Calculated lattice parameter a and formation energy of crystals of space group P3m1 that contain nitrogen

Here 10 crystals of space group P3m1 that contain nitrogen are set out with their lattice parameter a and formation energy. None of these figures is measured: each was computed with PBEsol in Quantum ESPRESSO 7.5.

| crystal | a (Å) | formation energy (eV/atom) |
|---|---|---|
| ScAl2InN4 | 3.3056 | −1.0993 |
| Al4AsN3 | 3.0503 | −0.9696 |
| TiZnN2 | 3.0500 | −0.9511 |
| Nb3VC2N2 | 2.9350 | −0.7762 |
| ZrWMo4N6 | 2.8606 | −0.7320 |
| AlGa5As2N4 | 3.3993 | −0.2570 |
| GaIn2N3 | 3.4126 | −0.1517 |
| GaIn2As2N | 3.9263 | −0.0592 |
| In3P2N | 3.9355 | 0.0015 |
| In6PN5 | 3.6076 | 0.0110 |

The formation energy is highest for In6PN5 (0.0110 eV/atom) and lowest for ScAl2InN4 (−1.0993 eV/atom). Crystals with a larger lattice parameter a tend, on the whole, to have a higher formation energy as well. This does not hold for every pair. Although the lattice parameter a of ScAl2InN4 (3.3056 Å) is larger than that of ZrWMo4N6 (2.8606 Å), the formation energy of ScAl2InN4 is lower: −1.0993 eV/atom against −0.7320 eV/atom. If we group together the 3 crystals that contain gallium, their formation energies average −0.1560 eV/atom. The other crystals average −0.6451 eV/atom.

We cannot tell from such calculations whether every crystal here can be made, and some are known only on paper.